Let's start with the table. It has 7 crystals of space group Pbcn, and the band gap and volume per atom for each come from calculations with PBEsol in Quantum ESPRESSO.

```
crystal	band gap (eV)	volume per atom (Å³)
VS2	0.000	15.748
Ta2B	0.000	14.543
Ru2Si3	0.542	13.576
TiO2	2.654	10.153
TiS2	0.000	18.231
NbO2	0.000	11.621
TiSe2	0.000	20.945
```

For volume per atom, the two ends are TiSe2 at 20.945 Å³ and TiO2 at 10.153 Å³. A crystal with a larger band gap here usually has a smaller volume per atom, though it isn't a strict rule. Against the trend, Ru2Si3 has a larger band gap than NbO2, 0.542 eV against 0.000 eV, and a volume per atom that is larger, 13.576 Å³ against 11.621 Å³. Look at TiO2 10.153 Å³, TiS2 18.231 Å³, TiSe2 20.945 Å³. Going down the group, the volume per atom rises every time.